### Computed elastic constant C12, elastic constant C44 and formation energy for a set of crystals that contain phosphorus

The following table lists 9 crystals that contain phosphorus together with their elastic constant C12, elastic constant C44 and formation energy, values that were obtained from PBEsol calculations carried out in VASP.

```
crystal      structure  C12 (GPa)  C44 (GPa)  formation energy (eV/atom)
Al4PN3           P-43m        121        113                       -1.00
ScPO4         I4_1/amd         44         99                       -3.03
NbRuP     half-Heusler        182         91                       -0.59
GaP               R-3m         44         46                       -0.28
SrMg2AsP          P3m1         33         45                       -0.96
Ga3AsP2           P3m1         47         44                       -0.37
Mg3PH3           Pm-3m         21         34                       -0.14
SnP          rock salt         31         32                       -0.08
CaPb2P2          P-3m1         27         14                       -0.48
```

Within this set, SnP has the highest formation energy, at -0.08 eV/atom, whereas ScPO4 has the lowest formation energy, at -3.03 eV/atom. Looking across the table, the formation energy is mostly lower where the elastic constant C44 is higher, even if this does not hold for every pair of crystals. The comparison between GaP and CaPb2P2 does not fit this picture. The elastic constant C44 of GaP is 46 GPa, higher than the 14 GPa of CaPb2P2, but the formation energy of GaP is higher, at -0.28 eV/atom compared with -0.48 eV/atom.